**The band gaps of crystals of two elements**

This table gives calculated values of the band gaps for 13 crystals of two elements. The calculations were carried out with HSE06 in the unnamed code. While the other quantities were calculated, the mean atomic mass is obtained simply from the formula.

| crystal | mean atomic mass (u) | band gap (eV) |
|---|---|---|
| LiH (CsCl type) | 4 | 1.41 |
| NaCl (zinc blende) | 29 | 6.20 |
| CuO (Cc) | 40 | 0.00 |
| Si3Sn (P-4m2) | 51 | 0.76 |
| SrO (P6_3/mmc) | 52 | 4.00 |
| TeO2 (Pbca) | 53 | 3.60 |
| SnO (P4/nmm) | 67 | 0.73 |
| HfO2 (P2_1/c) | 70 | 5.69 |
| LaN (zinc blende) | 76 | 2.18 |
| BaS (rock salt) | 85 | 3.14 |
| TlCl (Fm-3m) | 120 | 3.31 |
| SnTe (P6_3/mmc) | 123 | 0.75 |
| W2C (P-3m1) | 127 | 0.00 |

- The crystals Si3Sn and SrO have nearly the same mean atomic mass (51 u and 52 u), but clearly different values of band gap (0.76 eV and 4.00 eV).
- The band gap does not follow the mean atomic mass in any evident way here.
- The mean band gap is 0.75 eV among the 3 crystals that contain tin and 2.95 eV among those that do not.